# Computed values for crystals of space group Pmmn that contain oxygen: volume per atom and band gap

This table covers 12 crystals of space group Pmmn that contain oxygen. For each, the volume per atom and band gap were computed with PBEsol. The unnamed code was used.

```
crystal,volume per atom (Å³),band gap (eV)
ZrHfO4,11.0,4.2
LiV2O5,11.5,0.0
CaCu2O3,12.1,0.0
LiNb2O5,12.1,0.0
V2O5,12.7,1.8
Ag2GeO3,13.5,0.0
Ta2O5,13.8,2.3
Nb2O5,13.9,2.2
KV2O5,14.3,0.2
BaSrCuO3,15.3,0.0
RbV2O5,15.4,0.3
Gd4BiSbO4,19.9,0.0
```

The volume per atom ranges from 11.0 Å³ for ZrHfO4 to 19.9 Å³ for Gd4BiSbO4. The volume per atom and the band gap are not related in any clear way here. No steady rise or fall in volume per atom is found down the group: V2O5 12.7 Å³, Nb2O5 13.9 Å³, Ta2O5 13.8 Å³. Only one element is changed.